Listed below are the calculated lattice parameter a and formation energy of 9 crystals of space group I4/mmm that contain nitrogen. The calculations were done with LDA in SIESTA. No calculation is needed for the mean atomic mass, which follows from the formula.

```
crystal,a (Å),mean atomic mass (u),formation energy (eV/atom)
Ti2NbN3,3.0125,38,-2.16
SrN2,3.7174,39,-1.10
Nb4CN2,4.3713,59,-1.25
Hf2Ti3N5,3.0530,57,-2.43
Hf2Nb3N5,3.1062,71,-1.96
Sc2InN3,3.1805,41,-1.74
Sc2AlN3,3.0719,26,-2.22
Zr2Hf3N5,3.1749,79,-2.41
Hf4CN2,4.4730,108,-1.72
```

In most cases, a higher formation energy goes together with a larger lattice parameter a. The trend does not hold for Ti2NbN3 and Zr2Hf3N5. Although Ti2NbN3 has the higher formation energy of the two (−2.16 eV/atom against −2.41 eV/atom), its lattice parameter a is smaller than that of Zr2Hf3N5 (3.0125 Å against 3.1749 Å). The comparison of SrN2 with Hf4CN2 gives a further counterexample. The formation energy is higher for SrN2 (−1.10 eV/atom) than for Hf4CN2 (−1.72 eV/atom), while the lattice parameter a is smaller for SrN2 (3.7174 Å) than for Hf4CN2 (4.4730 Å). Among the crystals in the table, Hf4CN2 has the largest lattice parameter a (4.4730 Å) and Ti2NbN3 has the smallest lattice parameter a (3.0125 Å).